# Films with (10-10) faces that contain sulfur: band gap and electron affinity

This table holds calculated band gap and electron affinity for 11 films with (10-10) faces that contain sulfur. The calculations used r2SCAN as implemented in the unnamed code.

```json
[
  {"crystal": "KBiS2(10-10)", "crystal structure": "R-3m", "film": "7.2 Å", "band gap (eV)": 0.32, "electron affinity (eV)": 4.18},
  {"crystal": "Zn2CdHg3Se3S3(10-10)", "crystal structure": "P31m", "film": "18.5 Å", "band gap (eV)": 1.03, "electron affinity (eV)": 4.78},
  {"crystal": "ZnS(10-10)", "crystal structure": "P6_3mc", "film": "4.4 Å", "band gap (eV)": 1.13, "electron affinity (eV)": 3.99},
  {"crystal": "Mg2SnS3(10-10)", "crystal structure": "P-3m1", "film": "16.4 Å", "band gap (eV)": 1.18, "electron affinity (eV)": 2.88},
  {"crystal": "ZnHgS2(10-10)", "crystal structure": "P6_3mc", "film": "6.8 Å", "band gap (eV)": 1.29, "electron affinity (eV)": 4.45},
  {"crystal": "Zn3Cd3TeSe3S2(10-10)", "crystal structure": "P31m", "film": "18.9 Å", "band gap (eV)": 1.83, "electron affinity (eV)": 4.01},
  {"crystal": "CdS(10-10)", "crystal structure": "wurtzite", "film": "10.7 Å", "band gap (eV)": 1.87, "electron affinity (eV)": 4.32},
  {"crystal": "Mg2TeS(10-10)", "crystal structure": "–", "film": "7 Å, S at the surface", "band gap (eV)": 2.04, "electron affinity (eV)": 3.57},
  {"crystal": "MgCd5SeS5(10-10)", "crystal structure": "P31m", "film": "18.6 Å", "band gap (eV)": 2.10, "electron affinity (eV)": 4.22},
  {"crystal": "In2S3(10-10)", "crystal structure": "R-3c", "film": "3.8 Å", "band gap (eV)": 2.27, "electron affinity (eV)": 4.34},
  {"crystal": "Al2S3(10-10)", "crystal structure": "R-3c", "film": "5.2 Å", "band gap (eV)": 3.42, "electron affinity (eV)": 3.57}
]
```

Across these crystals, the band gap does not follow the electron affinity in any clear way. Of all entries, Zn2CdHg3Se3S3(10-10) shows the largest electron affinity (4.78 eV) and Mg2SnS3(10-10) the smallest electron affinity (2.88 eV). The mean electron affinity is 3.56 eV among the 3 crystals that contain magnesium and 4.21 eV among the others.